For 6 point defects in crystals that contain hafnium, change in volume per atom, maximum gap near the Fermi level and maximum atomic spin moment as calculated with r2SCAN using VASP.

| crystal | crystal structure | defect | change in volume (%) | max. gap near the Fermi level (eV) | max. spin moment of an atom (μB) |
|---|---|---|---|---|---|
| Zr2HfTiO8 | Cmmm | P-doped, cell of 24 atoms | 5.87 | 0.87 | 0.3 |
| BaHf2PbO6 | Pmm2 | 8.33% N | 1.31 | 2.08 | 0.5 |
| HfSiC2 | R3m | Nb-doped, +2.25% biaxial strain in the (0001) plane, cell of 28 atoms | −0.22 | 1.48 | 0.2 |
| Zr3HfO8 | Amm2 | Nb-doped, cell of 24 atoms | −0.76 | 3.32 | 0.8 |
| HfSn3O8 | Pmmm | Ga-doped, cell of 24 atoms | −1.40 | 2.39 | 0.1 |
| HfS2 | I-42d | 10% Al | −2.63 | 2.44 | 0.1 |

Mostly, a crystal with a larger maximum gap near the Fermi level has a smaller change in volume per atom. For BaHf2PbO6 with 8.33% N the maximum gap near the Fermi level is larger than for Nb-doped HfSiC2 (2.08 eV, 1.48 eV), but the change in volume per atom is larger (1.31 %, −0.22 %). P-doped Zr2HfTiO8 tops the table in change in volume per atom with 5.87 %, and HfS2 with 10% Al comes last with −2.63 %.